For 8 crystals that contain sulfur I calculated the birefringence, minimum direct gap and density with r2SCAN, running the calculations in the unnamed code. The table lists the results.

```
crystal            structure  birefringence, extraordinary less ordinary index  minimum direct gap (eV)  density (g/cm³)
Ga2TeS2               I4_1md                                             -0.08                    2.602            4.220
BeCd3S4                I-42m                                             -0.02                    2.147            4.467
BaZrS3      cubic perovskite                                              0.00                    1.229            4.232
Li2S            antifluorite                                              0.00                    4.958            1.656
Mg2SeS                 I-42d                                              0.00                    3.635            2.714
LiGaS2                 I-42d                                              0.06                    3.626            2.925
Be4CdSe2S3               R3m                                              0.07                    2.579            3.820
Li2BeSnS4                I-4                                              0.08                    3.036            2.840
```

I find the largest minimum direct gap for Li2S (4.958 eV) and the smallest minimum direct gap for BaZrS3 (1.229 eV). On the whole, a higher density goes with a smaller minimum direct gap in this table. Compare Ga2TeS2 with Be4CdSe2S3. With 4.220 g/cm³ against 3.820 g/cm³, Ga2TeS2 has a higher density, yet its minimum direct gap of 2.602 eV is larger than the 2.579 eV of Be4CdSe2S3. Averaged over the 3 crystals that contain lithium, the minimum direct gap is 3.873 eV. For the rest it is 2.438 eV.